Listed in the table are the outward shift of the neighbours and maximum shift of a host atom of 10 point defects in crystals that contain potassium, computed with MACE-MPA-0 using the MACE code.

| crystal | crystal structure | defect | mean outward shift of neighbours (Å) | max. shift of a host atom (Å) |
|---|---|---|---|---|
| KNaLi6Pb2O8 | P1 | Pb vacancy (site 1 of 2), cell of 35 atoms | 0.3 | 0.700 |
| K4ZnP2 | R-3m | Zn-on-P antisite, cell of 28 atoms | 0.1 | 0.268 |
| K3Ta2NbO9 | P4/mmm | K vacancy (site 2 of 2), cell of 29 atoms | 0.0 | 0.043 |
| KMnBi | P4/nmm | Mn vacancy, cell of 23 atoms | 0.0 | 0.131 |
| K4BeAsP | R3m | P-on-Be antisite, cell of 28 atoms | -0.1 | 0.396 |
| KAg3Se2 | C2/m | Ag vacancy (next to 6 Ag and 3 Se), cell of 35 atoms | -0.1 | 0.329 |
| K2MgZnF6 | Fm-3m | Mg-on-K antisite, cell of 30 atoms | -0.1 | 0.435 |
| CsKH2F4 | I422 | K-on-Cs antisite, −1.5% biaxial strain in the (001) plane, cell of 32 atoms | -0.1 | 0.180 |
| K3NdP2O8 | P2_1/m | O vacancy (site 3 of 6), cell of 27 atoms | -0.2 | 0.209 |
| KNb2CuO6 | R32 | O vacancy (3-fold site), cell of 39 atoms | -0.3 | 1.015 |

At one end of the range is the O vacancy in KNb2CuO6, whose maximum shift of a host atom is largest in the table at 1.015 Å, and at the other end is the K vacancy in K3Ta2NbO9, whose maximum shift of a host atom is smallest, at 0.043 Å. In this table the maximum shift of a host atom and the outward shift of the neighbours show no clear relation to each other.